Here are 11 films that contain antimony, each with its ionisation energy and minimum direct gap. None of these numbers is measured. They come from r2SCAN calculations that I ran in GPAW 26.7.0.

```
crystal          crystal structure    film  ionisation energy (eV)  minimum direct gap (eV)
Al4SbAs3(010)                   Cm   4.1 Å                   5.782                    2.316
Al2GaSb2As(100)               Imm2   4.3 Å                   5.463                    1.948
AlSb(110)              zinc blende   4.4 Å                   5.409                    1.936
Al2InSbAs2(100)               Imm2   6.3 Å                   5.157                    0.743
Al4InSb4P(100)                 I-4  14.4 Å                   5.142                    0.740
Ga2InSbAs2(100)               Imm2   6.3 Å                   5.005                    0.930
Al2InSb3(010)                 Imm2  13.5 Å                   4.959                    1.518
In3SbAsP(100)                 Imm2   6.5 Å                   4.880                    0.887
AlIn2Sb2As(010)               Imm2  19.8 Å                   4.795                    0.692
GaIn2SbAs2(010)               Imm2   6.4 Å                   4.703                    0.971
Na3Sb(110)                   Fm-3m   8.0 Å                   3.630                    0.451
```

Of all the crystals in the table, Al4SbAs3(010) has the largest minimum direct gap, 2.316 eV. The smallest minimum direct gap, 0.451 eV, belongs to Na3Sb(110). The ionisation energy and the minimum direct gap largely move in step: the higher the one, the larger the other, as a rule.

Al4InSb4P(100) and GaIn2SbAs2(010) break the pattern. With 5.142 eV, Al4InSb4P(100) has the higher ionisation energy (against 4.703 eV for GaIn2SbAs2(010)), while its minimum direct gap of 0.740 eV is smaller than the 0.971 eV of GaIn2SbAs2(010). Splitting the table in two, I get a mean minimum direct gap of 0.926 eV for the 7 crystals that contain indium and of 1.663 eV for the rest.